### A look at density, elastic constant C33, Young's modulus and minimum optical phonon frequency in crystals of space group P3m1

Here 21 crystals of space group P3m1 are set side by side by their density, elastic constant C33, Young's modulus and minimum optical phonon frequency. Every value was computed with PET-MAD-S 1.6 using UPET 0.3.1.

| crystal | density (g/cm³) | C33 (GPa) | Young's modulus (GPa) | min. optical phonon at Γ (cm⁻¹) |
|---|---|---|---|---|
| HgPbBi2 | 8.580 | 47.92 | 18.70 | 18.23 |
| Mg2Zn3CdTe6 | 4.970 | 75.37 | 45.30 | 20.35 |
| Cd2HgTe2S | 6.181 | 72.99 | 36.75 | 21.40 |
| La2Au2GeSn | 9.409 | 72.53 | 79.94 | 31.25 |
| InCuTe2 | 5.954 | 90.52 | 45.65 | 31.50 |
| InCuSeS | 5.221 | 116.74 | 51.41 | 37.19 |
| GaIn2Sb2P | 5.338 | 96.56 | 64.00 | 38.91 |
| Ge4SnC | 5.546 | 154.53 | 86.94 | 44.96 |
| SiGe4Sn | 4.962 | 123.86 | 85.60 | 46.71 |
| Zn2TeSe | 5.464 | 106.67 | 66.55 | 51.00 |
| Sc3Al3Ga2N8 | 4.006 | 277.62 | 191.14 | 51.38 |
| B8Sb3As2P3 | 4.950 | 358.28 | 256.91 | 54.12 |
| Hf3TiAl2C2 | 8.710 | 245.11 | 264.46 | 61.46 |
| YSc2In3N6 | 6.758 | 358.12 | 274.37 | 70.05 |
| Ca2SbCl | 2.887 | 48.89 | 18.33 | 70.13 |
| Mg2PBr | 2.896 | 104.35 | 57.27 | 79.09 |
| Ta2Nb3VN6 | 10.226 | 731.84 | 523.29 | 79.19 |
| Ti3Al2WC2 | 6.182 | 280.02 | 276.99 | 86.77 |
| VWCN | 11.196 | 437.47 | 320.28 | 88.32 |
| TaVN | 11.473 | 399.59 | 237.25 | 101.26 |
| Ti2MoCN2 | 6.468 | 412.39 | 328.17 | 112.68 |

There is a general trend linking the two properties. Crystals whose minimum optical phonon frequency is higher mostly have an elastic constant C33 that is higher too. The comparison between Ca2SbCl and InCuSeS breaks the pattern. The minimum optical phonon frequency is 70.13 cm⁻¹ for Ca2SbCl and 37.19 cm⁻¹ for InCuSeS, but the elastic constant C33 of Ca2SbCl, 48.89 GPa, is lower than the 116.74 GPa found for InCuSeS. A mean minimum optical phonon frequency of 89.59 cm⁻¹ for the 3 crystals that contain vanadium stands against 51.51 cm⁻¹ for all the others.